Outward shift of the neighbours, defect formation energy, maximum shift of a host atom and gap between filled and empty levels computed for point defects in crystals that contain titanium

For 10 point defects in crystals that contain titanium, the outward shift of the neighbours, defect formation energy, maximum shift of a host atom and gap between filled and empty levels were calculated at the PBEsol level using VASP 6.6.1. The results are collected in the following table.

| crystal | crystal structure | defect | mean outward shift of neighbours (Å) | defect formation energy (eV) | max. shift of a host atom (Å) | gap between filled and empty levels (eV) |
|---|---|---|---|---|---|---|
| PbTiO3 | P4mm | O vacancy (next to 2 Ti), cell of 29 atoms | 0.121 | 4.9 | 0.166 | 0.19 |
| MgTi2NiO6 | R3 | Mg vacancy, cell of 39 atoms | 0.112 | 6.7 | 0.203 | 0.00 |
| TiSiO4 | C2/m | O vacancy (next to 3 Si), cell of 35 atoms | 0.226 | 3.8 | 1.124 | 0.00 |
| Ti2SnPb3O9 | P4mm | Sn-on-Pb antisite (8-fold site), cell of 30 atoms | −0.020 | 0.2 | 0.037 | 0.96 |
| ZrHfTiGeO8 | I-4 | O vacancy (next to 1 Ge), cell of 23 atoms | −0.322 | 4.0 | 0.323 | 2.06 |
| HfTi3O8 | C222 | Hf-on-Ti antisite (site 2 of 2), cell of 36 atoms | 0.080 | −1.2 | 0.096 | 2.27 |
| TiCd2SnO6 | R3 | Cd vacancy (site 1 of 2), cell of 39 atoms | 0.104 | 5.3 | 0.152 | 0.00 |
| Hf3TiO8 | P-43m | O vacancy (4-fold site), cell of 23 atoms | −0.146 | 5.8 | 0.146 | 0.73 |
| TiGeO4 | I4_1/a | Ge vacancy, cell of 23 atoms | 0.155 | 10.7 | 0.168 | 0.00 |
| SrTiO3 | I4/mcm | Sr vacancy, cell of 39 atoms | 0.076 | 8.8 | 0.245 | 0.00 |

In general, the larger the gap between filled and empty levels, the lower the defect formation energy, although the trend is not strict. The trend does not hold for every pair. The O vacancy in Hf3TiO8 has the larger gap between filled and empty levels (0.73 eV against 0.00 eV), yet its defect formation energy is higher than that of the O vacancy in TiSiO4 (5.8 eV against 3.8 eV). Reading down the defect formation energy column, the highest value is that of the Ge vacancy in TiGeO4, 10.7 eV, and the lowest value is that of the Hf-on-Ti antisite in HfTi3O8, −1.2 eV.